## Elastic constant C11, elastic constant C13 and lattice parameter c for a set of crystals of the CdI2 type

For 8 crystals of the CdI2 type, we calculated elastic constant C11, elastic constant C13 and lattice parameter c with LDA, using SIESTA. The results are given in the following table.

```
crystal  C11 (GPa)  C13 (GPa)  c (Å)
MgI2         53.03       8.63  6.698
HfTe2        88.09      18.11  6.510
MgBr2        65.11      10.91  6.085
WS2         219.75      41.06  5.756
GeSe2       113.13      36.23  5.735
MgCl2        77.37      11.41  5.658
PtTe2       156.85      50.17  5.124
NaGe2       101.52      19.47  4.868
```

When the crystals are compared pairwise, the one with the higher elastic constant C11 mostly has the higher elastic constant C13 too. An exception is found in WS2 and PtTe2. The elastic constant C11 is 219.75 GPa for WS2 and 156.85 GPa for PtTe2, so WS2 has the higher elastic constant C11, while its elastic constant C13, 41.06 GPa, is lower than that of PtTe2, 50.17 GPa.